## Crystals of four elements: band gap and volume per atom

Here we collect the band gap and volume per atom of 16 crystals of four elements. The values come from calculations with r2SCAN, run in VASP 6.6.1. The formula alone gives the mean atomic mass. No calculation is needed for it.

| crystal | band gap (eV) | mean atomic mass (u) | volume per atom (Å³) |
|---|---|---|---|
| Al2SnPbO6 (I-42m) | 0.8 | 47.59 | 10.55 |
| Ta2Nb3VC6 (C2/m) | 0.0 | 63.64 | 10.90 |
| CaHgC2O6 (R-3) | 2.5 | 36.07 | 12.36 |
| Si4GeSn2C5 (Pm) | 0.0 | 40.20 | 13.24 |
| ScInCu2O4 (P2/m) | 1.7 | 43.86 | 13.33 |
| NiRuSiGe (Pmn2_1) | 0.0 | 65.12 | 13.41 |
| Al5GaAs2N4 (P31m) | 0.7 | 34.21 | 13.99 |
| Ga5SbAs2N4 (P3m1) | 0.0 | 56.35 | 15.40 |
| BaSrPb2O6 (Imm2) | 0.5 | 73.53 | 15.40 |
| K2TaNbO6 (C2) | 4.2 | 44.80 | 15.85 |
| Ba2WMoO8 (I-4) | 4.6 | 56.87 | 16.81 |
| Li3LaBiP (P3m1) | 0.5 | 66.61 | 21.21 |
| Ga2B2Sb3As (Pm) | 0.0 | 75.16 | 22.18 |
| Zr10ZnCdPb6 (P-31m) | 0.0 | 129.62 | 22.42 |
| CsRbPt3S4 (Fmm2) | 1.7 | 103.54 | 26.52 |
| CsCdIBr2 (P4/mmm) | 0.9 | 106.41 | 37.04 |

In this table, the volume per atom of CsCdIBr2 is the largest, at 37.04 Å³. That of Al2SnPbO6 is the smallest, at 10.55 Å³. In most cases, a higher mean atomic mass comes with a larger volume per atom. An exception is Al2SnPbO6. Its mean atomic mass of 47.59 u is higher than the 34.21 u of Al5GaAs2N4. Its volume per atom of 10.55 Å³ is smaller than the 13.99 Å³ of Al5GaAs2N4. The 3 crystals that contain carbon have a mean volume per atom of 12.17 Å³. The others have a mean of 18.78 Å³.